Using MACE-MPA-0 in MACE, I worked out the substitution energy, distance to the site's neighbours and change in volume per atom for 14 point defects in crystals that contain barium, and these calculated values make up the table below.

```
crystal	crystal structure	defect	substitution energy (eV)	mean distance to neighbours (Å)	change in volume (%)
Ba4Zr3O10	I4/mmm	Br-doped, cell of 34 atoms	3.005	2.94	4.717
BaCu2Se2	I4/mmm	Cl-doped, cell of 25 atoms	-0.381	3.22	3.873
BaSrSi4	P-3m1	In-doped, cell of 24 atoms	0.280	2.62	2.829
Ba2CuHgO4	P4/mmm	Ag-doped, cell of 32 atoms	1.283	2.12	2.361
BaNaPdH3	P6_3/mmc	Sr-doped, cell of 36 atoms	-0.802	2.50	2.085
BaSrBrN	R3m	C-doped, cell of 28 atoms	2.781	2.80	1.443
Ba3Na2SrLi2H12	P-4m2	Mg-doped, cell of 40 atoms	0.370	1.91	1.355
BaIn2O4	P2_1/m	Tl-doped, cell of 28 atoms	2.184	2.34	1.216
Ba2LaTaCu2O8	P4/mmm	Ga-doped, cell of 28 atoms	-2.557	1.97	0.506
Ba2ZrNbO6	P4/mmm	In-doped, cell of 40 atoms	3.381	3.06	-0.344
Ba2ZrSnO6	P4/mmm	Nb-doped, cell of 40 atoms	1.406	2.04	-0.718
Ba2AlOsO6	Fm-3m	K-doped, cell of 30 atoms	2.586	2.82	-1.221
KBa2AsBr2	P-6m2	Sr-doped, cell of 24 atoms	0.099	3.42	-1.372
BaH2	Pnma	Y-doped, cell of 24 atoms	0.387	2.34	-4.839
```

I could not find a clear connection between the substitution energy and the distance to the site's neighbours in these results. In-doped Ba2ZrNbO6 comes out with the highest substitution energy in the table, 3.381 eV, whilst Ga-doped Ba2LaTaCu2O8 has the lowest substitution energy, -2.557 eV. For the 3 crystals that contain zirconium, the average substitution energy comes to 2.597 eV, against 0.566 eV for the remaining crystals. The defects are neutral, and their energies are given for atoms exchanged with the pure elements.